# Maximum zone-centre phonon frequency without LO shift and mean nearest-neighbour distance of crystals of space group R3m that contain sulfur: calculated values

Each row of the table is one of 7 crystals of space group R3m that contain sulfur. The columns give maximum zone-centre phonon frequency without LO shift and mean nearest-neighbour distance, calculated with LDA and the program CP2K.

```
crystal    max. phonon at Γ, no LO shift (cm⁻¹)  mean nearest-neighbour distance (Å)
GeAs2Te3S                                 233.6                                2.740
GeSnSeS                                   213.3                                2.692
MoTeS                                     419.4                                2.505
Al4TeSe2S                                 461.8                                2.455
YBiSe2S                                   260.0                                2.753
InS                                       298.9                                2.504
GeSb2Te3S                                 216.9                                2.865
```

The largest mean nearest-neighbour distance in the table belongs to GeSb2Te3S, at 2.865 Å. The smallest belongs to Al4TeSe2S, at 2.455 Å. Next we compare the mean nearest-neighbour distance with the maximum zone-centre phonon frequency without LO shift. Crystals with a larger mean nearest-neighbour distance mostly have a lower maximum zone-centre phonon frequency without LO shift. An exception to the trend: YBiSe2S has a larger mean nearest-neighbour distance than GeSnSeS (2.753 Å against 2.692 Å), but a higher maximum zone-centre phonon frequency without LO shift (260.0 cm⁻¹ against 213.3 cm⁻¹). The mean nearest-neighbour distance hardly separates MoTeS from InS: 2.505 Å against 2.504 Å. The maximum zone-centre phonon frequency without LO shift separates them clearly: 419.4 cm⁻¹ against 298.9 cm⁻¹.